Computed lattice parameter a, refractive index, minimum direct gap and minimum optical phonon frequency for a set of crystals of space group Pa-3

The 11 crystals of space group Pa-3 considered here were each calculated with PBEsol, using VASP, and their lattice parameter a, refractive index, minimum direct gap and minimum optical phonon frequency are collected in the table.

| crystal | a (Å) | long-wavelength refractive index | minimum direct gap (eV) | min. optical phonon at Γ (cm⁻¹) |
|---|---|---|---|---|
| MgF2 | 4.94 | 1.45 | 6.85 | 118 |
| MgO2 | 4.84 | 1.74 | 4.00 | 217 |
| SiO2 | 4.45 | 2.01 | 4.35 | 321 |
| ZnO2 | 4.88 | 2.06 | 2.29 | 126 |
| CdO2 | 5.31 | 2.13 | 1.29 | 80 |
| MgH2 | 4.78 | 2.19 | 3.27 | 132 |
| MgS2 | 6.06 | 2.43 | 2.51 | 113 |
| GeN2 | 4.68 | 2.71 | 2.88 | 216 |
| MgSe2 | 6.42 | 2.80 | 1.75 | 71 |
| CdS2 | 6.29 | 2.84 | 1.37 | 52 |
| PtP2 | 5.69 | 4.32 | 1.56 | 126 |

With a refractive index of 4.32, PtP2 stands at the top of the set. MgF2 stands at the bottom, with 1.45. On the whole, a larger minimum direct gap is accompanied by a lower refractive index. GeN2 and CdO2 go against this tendency. GeN2 has the larger minimum direct gap of the two (2.88 eV against 1.29 eV). Yet its refractive index is higher: 2.71 against 2.13. Of the crystals in the table, 4 contain oxygen. Their refractive index averages 1.98, against 2.68 for the others.